**Mean nearest-neighbour distance, surface energy and minimum direct gap of films with (001) faces**

The table lists the mean nearest-neighbour distance, surface energy and minimum direct gap of 10 films with (001) faces. All values were calculated with r2SCAN in GPAW.

```
crystal,crystal structure,film,mean nearest-neighbour distance (Å),surface energy (J/m²),minimum direct gap (eV)
CsI3(001),Pnma,10.1 Å,3.159,0.09,2.14
NaCl(001),rock salt,11.2 Å,2.779,0.20,5.92
PbSe(001),rock salt,9.4 Å,2.984,0.28,1.04
BaCl2(001),Pnma,14.0 Å,3.087,0.31,5.77
MgSe(001),rock salt,16.3 Å,2.694,0.40,2.81
CaSe(001),rock salt,8.8 Å,2.934,0.45,2.75
AlGaS3(001),C2/m,6.8 Å,2.242,0.69,2.65
CaC2(001),I4/mmm,12.7 Å,1.687,0.70,2.06
MgO(001),rock salt,6.3 Å,2.096,1.07,4.17
AlN(001),rock salt,6.1 Å,2.009,1.52,3.71
```

In most cases a higher surface energy goes with a smaller mean nearest-neighbour distance. This is a tendency, not a law. An exception: BaCl2(001) has a higher surface energy than NaCl(001) (0.31 J/m² against 0.20 J/m²). Its mean nearest-neighbour distance is larger all the same (3.087 Å against 2.779 Å). The surface energy is highest for AlN(001), 1.52 J/m², and lowest for CsI3(001), 0.09 J/m².